### Computed formation energy and mean nearest-neighbour distance of crystals of space group P6_222

All values in the table below are results of calculations with MACE-MPA-0 in MACE. They give the formation energy and mean nearest-neighbour distance of 13 crystals of space group P6_222.

| crystal | formation energy (eV/atom) | mean nearest-neighbour distance (Å) |
|---|---|---|
| LuPO4 | -3.173 | 1.663 |
| Mg2Ni | -0.171 | 2.650 |
| MoSn2 | 0.225 | 2.881 |
| TiO2 | -3.173 | 1.825 |
| LaAl2P | -0.444 | 2.618 |
| CaSO4 | -2.377 | 1.645 |
| MoC2 | 1.235 | 1.835 |
| GeO2 | -1.737 | 1.750 |
| CO2 | -0.717 | 1.410 |
| Mg2Cu | -0.108 | 2.702 |
| NbGe2 | -0.367 | 2.706 |
| VSn2 | 0.196 | 2.896 |
| NbSi2 | -0.567 | 2.595 |

With respect to the mean nearest-neighbour distance, the extremes are VSn2 at 2.896 Å and CO2 at 1.410 Å. A larger mean nearest-neighbour distance goes, as a rule, with a higher formation energy. Of NbGe2 and MoC2, it is NbGe2 that has the larger mean nearest-neighbour distance (2.706 Å, against 1.835 Å for MoC2). Its formation energy, however, is lower: -0.367 eV/atom against 1.235 eV/atom. Although the mean nearest-neighbour distance of TiO2 (1.825 Å) is close to that of MoC2 (1.835 Å), their formation energy differs markedly: -3.173 eV/atom against 1.235 eV/atom.